Crystals that contain chlorine: volume per atom, density and band gap

We calculated the volume per atom, density and band gap of 9 crystals that contain chlorine with PBEsol. The calculations were run in GPAW. The results are in the table. PBEsol usually gives band gaps that are smaller than measured values.

| crystal | structure | volume per atom (Å³) | density (g/cm³) | band gap (eV) |
|---|---|---|---|---|
| Pb2NCl | P-4m2 | 25.3 | 7.599 | 0.0 |
| SrHfCl2 | P-3m1 | 20.5 | 6.815 | 0.0 |
| VCuCl2F | P2/m | 17.3 | 3.914 | 0.0 |
| Rb5PCl2 | P4/mmm | 55.2 | 1.990 | 0.6 |
| Ba2Zr6BCl17 | I4/m | 24.8 | 3.693 | 1.1 |
| Na2SnCl6 | Fm-3m | 25.7 | 2.712 | 2.2 |
| CsRbYTlCl6 | F-43m | 34.9 | 3.442 | 3.8 |
| Ca2Br3Cl | Pm | 30.8 | 3.195 | 4.5 |
| Cs2CaCl4 | I4/mmm | 34.5 | 3.080 | 5.1 |

The volume per atom and the density tend to move in opposite directions. A crystal with a larger volume per atom usually has a lower density. Compare CsRbYTlCl6 with Na2SnCl6. The volume per atom is larger for CsRbYTlCl6 (34.9 Å³) than for Na2SnCl6 (25.7 Å³). But the density of CsRbYTlCl6 (3.442 g/cm³) is higher than that of Na2SnCl6 (2.712 g/cm³). For CsRbYTlCl6 the mean atomic mass is 72.4 u. For Na2SnCl6 it is only 41.9 u. This difference makes CsRbYTlCl6 denser, even though its volume per atom is larger.